Computed elastic constant C33 and mean nearest-neighbour distance for crystals that contain selenium

The following table holds elastic constant C33 and mean nearest-neighbour distance of 9 crystals that contain selenium, as computed with SevenNet-0 in SevenNet 0.13.0. The mean atomic mass follows from the formula of each crystal and is no output of the calculations.

```
crystal              mean atomic mass (u)  C33 (GPa)  mean nearest-neighbour distance (Å)
Pb7Se3S4 (R-3m)                     129.7         62                                3.038
Cd2TeSe (P3m1)                      107.8         59                                2.738
Cd3PbSe4 (R3m)                      107.5         63                                2.718
CdSe (wurtzite)                      95.7         67                                2.689
LaAg2BiSe2O2 (P4mm)                  94.2         73                                2.571
Zr4HfSe10 (I4/m)                     88.9        154                                2.841
Sr6SeCN2 (P4/mmm)                    64.5         95                                2.732
Mg3Cd3Se2S4 (P3m1)                   58.0         82                                2.532
Ca6SeSO4 (P-3m1)                     34.6        131                                2.546
```

For the elastic constant C33, Zr4HfSe10 leads the table with 154 GPa, and Cd2TeSe comes last with 59 GPa. The table shows the elastic constant C33 mostly running against the mean atomic mass: higher mean atomic mass, lower elastic constant C33. Zr4HfSe10 and Mg3Cd3Se2S4 do not fit the tendency. With the higher mean atomic mass (88.9 u against 58.0 u), Zr4HfSe10 still has the higher elastic constant C33 (154 GPa against 82 GPa). The 4 crystals that contain cadmium have a mean elastic constant C33 of 68 GPa. The others average 103 GPa.